## Minimum direct gap and electron affinity of films with (110) faces

The minimum direct gap and electron affinity shown here for 10 films with (110) faces were not measured but calculated, with HSE06@PBE as implemented in GPAW. Structural relaxation had been carried out separately, with PBEsol, prior to these calculations.

```
crystal       crystal structure                   film  minimum direct gap (eV)  electron affinity (eV)
GaPO4(110)               C222_1                  9.9 Å                      5.8                    3.65
AlAgSe2(110)              I-42d                 10.4 Å                      2.7                    3.85
GaN(110)            zinc blende                  7.9 Å                      2.8                    3.86
InAlN2(110)              P4/mmm                  4.4 Å                      2.5                    3.36
Na4H3F(110)              P4/mmm                 11.8 Å                      4.4                    0.76
KCl(110)                      –  9 Å, K at the surface                      5.7                    1.19
CdGeP2(110)               I-42d                 10.1 Å                      1.8                    4.23
AlP(110)            zinc blende                  9.7 Å                      2.0                    4.51
Rb3I2Br(110)             P4/mmm                  9.1 Å                      4.2                    1.46
PtI2(110)                P2_1/c                 10.3 Å                      1.0                    4.75
```

The minimum direct gap was largest for GaPO4(110), at 5.8 eV, and smallest for PtI2(110), at 1.0 eV. The electron affinity and the minimum direct gap tended to move in opposite directions: where the electron affinity was larger, the minimum direct gap was usually smaller. A comparison of GaPO4(110) and Na4H3F(110) gave a contrary result: GaPO4(110) had a larger electron affinity (3.65 eV, against 0.76 eV for Na4H3F(110)), but its minimum direct gap was larger (5.8 eV, against 4.4 eV).